We start with 6 films with (100) faces that contain oxygen. Their work function and density of states near the Fermi level were calculated with PBE in VASP, and the table shows the results. The structures themselves come from an earlier relaxation with LDA, not from the method used for the properties.

| crystal | crystal structure | film | work function (eV) | DOS within 0.2 eV of the Fermi level (states/eV per atom) |
|---|---|---|---|---|
| VO2(100) | P4_2/mnm | 9.1 Å | 5.538 | 0.650 |
| TiIrO4(100) | – | 10 Å, O at the surface | 5.789 | 0.612 |
| Ti3Ir3S2O10(100) | – | 10 Å, S at the surface | 6.159 | 0.611 |
| Ti3Ir3Se2O10(100) | – | 10 Å, Se at the surface | 5.771 | 0.604 |
| V5Se2O8(100) | – | 11 Å, Se at the surface | 4.891 | 0.439 |
| WO2(100) | rutile | 12.3 Å | 5.910 | 0.324 |

The density of states near the Fermi level ranges from 0.324 states/eV per atom for WO2(100) up to 0.650 states/eV per atom for VO2(100). There is no obvious tendency connecting work function and density of states near the Fermi level in this table, so one cannot be used to guess the other. The 3 crystals that contain titanium have a mean density of states near the Fermi level of 0.609 states/eV per atom, while the rest average 0.471 states/eV per atom.